The table covers 13 crystals of space group Cc that contain sulfur. Its columns give the density, volume per atom and lattice parameter c, computed with r2SCAN in the unnamed code.

```
crystal      density (g/cm³)  volume per atom (Å³)  c (Å)
Ca2MgS3                1.987                  28.0  7.320
Li2GeS3                2.489                  20.3  6.420
MgZnSeS                3.666                  22.7  6.895
GaInTeS2               4.290                  29.1  7.229
Cu2GeS3                4.481                  18.3  6.443
In2SeS2                4.505                  27.5  7.484
GaCdCuS3               4.578                  20.7  6.746
Cu2SnS3                4.739                  20.0  6.664
Ag2GeS3                4.788                  22.2  6.635
MgAg2SnTe3S            5.199                  30.9  8.919
InCuSeS                5.264                  22.8  6.960
Cd3Se2S                5.280                  27.6  7.402
CdAg2SnTe3S            5.706                  31.3  8.935
```

Here volume per atom and lattice parameter c mostly rise together. A larger volume per atom usually comes with a larger lattice parameter c. GaInTeS2 and In2SeS2 break the pattern. With 29.1 Å³ against 27.5 Å³, GaInTeS2 has the larger volume per atom. Its lattice parameter c of 7.229 Å is smaller than the 7.484 Å of In2SeS2. Take the averages. The 3 crystals that contain tellurium come to 8.361 Å in lattice parameter c, and the rest to 6.897 Å. The lattice parameter c ranges from 6.420 Å for Li2GeS3 to 8.935 Å for CdAg2SnTe3S.